**The electron affinity and surface energy of films that contain oxygen**

The following table gives the electron affinity and surface energy of 9 films that contain oxygen. Every value in it was calculated with r2SCAN in VASP 6.6.1.

```
crystal        crystal structure    film  electron affinity (eV)  surface energy (J/m²)
CdSeO4(100)               Pmn2_1   9.9 Å                   5.434                    0.4
Ta2O5(010)                  Cmmm  13.0 Å                   4.488                    0.8
HfNbNO3(100)                P2_1  14.9 Å                   4.359                    1.5
CsReO4(001)             I4_1/amd  11.0 Å                   3.196                    0.1
Sc2O3(100)                  C2/m  11.3 Å                   2.524                    1.1
Ba2YNbO6(110)              Fm-3m   5.9 Å                   2.448                    1.3
BaZrO3(100)               I4/mcm  11.9 Å                   2.133                    1.3
Li2GeO3(100)              Cmc2_1   9.7 Å                   1.982                    0.7
La2O3(0001)                P-3m1  18.1 Å                   1.332                    0.8
```

I find the largest electron affinity for CdSeO4(100), at 5.434 eV, and the smallest for La2O3(0001), at 1.332 eV. Here electron affinity and surface energy do not follow each other in any obvious way.